### Maximum gap near the Fermi level and defect formation energy across point defects in crystals that contain sulfur, as calculated

GPAW 26.7.0 calculations at the PBE+D3(BJ) level supplied the maximum gap near the Fermi level and defect formation energy of the 17 point defects in crystals that contain sulfur collected here.

| crystal | crystal structure | defect | max. gap near the Fermi level (eV) | defect formation energy (eV) |
|---|---|---|---|---|
| HfS2 | CdI2 type | Hf vacancy, +1.5% biaxial strain in the (0001) plane, cell of 26 atoms | 1.158 | 7.25 |
| Mo2TeSeS2 | P3m1 | Te-on-Mo antisite (next to 6 S), cell of 24 atoms | 0.310 | 5.08 |
| AlPS4 | P222 | P vacancy (site 1 of 2), cell of 23 atoms | 1.757 | 3.96 |
| Mo4Se3S5 | P3m1 | S vacancy (site 5 of 5), cell of 35 atoms | 0.218 | 3.40 |
| TiSn2Se3S3 | P3m1 | Sn vacancy (site 1 of 2), cell of 35 atoms | 0.305 | 3.02 |
| GaS | R-3m | S interstitial, cell of 29 atoms | 1.540 | 1.75 |
| Sn2SeS3 | P3m1 | Se-on-Sn antisite (next to 3 S and 3 Se), −1% biaxial strain in the (0001) plane, cell of 24 atoms | 0.890 | 1.73 |
| WSeS | P-3m1 | Cu interstitial, +1.5% biaxial strain in the (0001) plane, cell of 25 atoms | 0.400 | 1.71 |
| BiSCl | Pnma | S interstitial, cell of 25 atoms | 1.245 | 1.45 |
| CuBiSCl2 | Cmcm | S interstitial, cell of 31 atoms | 0.857 | 1.06 |
| ZrTiS4 | P-3m1 | S interstitial, +1% biaxial strain in the (0001) plane, cell of 25 atoms | 0.521 | 0.92 |
| ZrSn4S10 | P-3m1 | Sn interstitial, cell of 46 atoms | 0.373 | 0.65 |
| GaInSeS | P-6m2 | Se-on-S antisite, cell of 32 atoms | 0.612 | 0.21 |
| Mo2Se3S | P3m1 | F interstitial, cell of 25 atoms | 0.323 | −0.27 |
| ZrHfSe2S2 | P-3m1 | S-on-Se antisite, cell of 24 atoms | 0.210 | −0.57 |
| W2SeS3 | Pmn2_1 | S-on-Se antisite, cell of 24 atoms | 0.891 | −0.62 |
| ZrSnSe2S2 | Pm | O interstitial, cell of 25 atoms | 0.318 | −2.00 |

No other crystal in the table reaches the defect formation energy of the Hf vacancy in HfS2, 7.25 eV, and none falls below that of the O interstitial in ZrSnSe2S2, −2.00 eV. Set against each other, the maximum gaps near the Fermi level and defect formation energies of these crystals scatter without a clear pattern.

The energies given are those of neutral defects, where atoms are exchanged with the pure elements.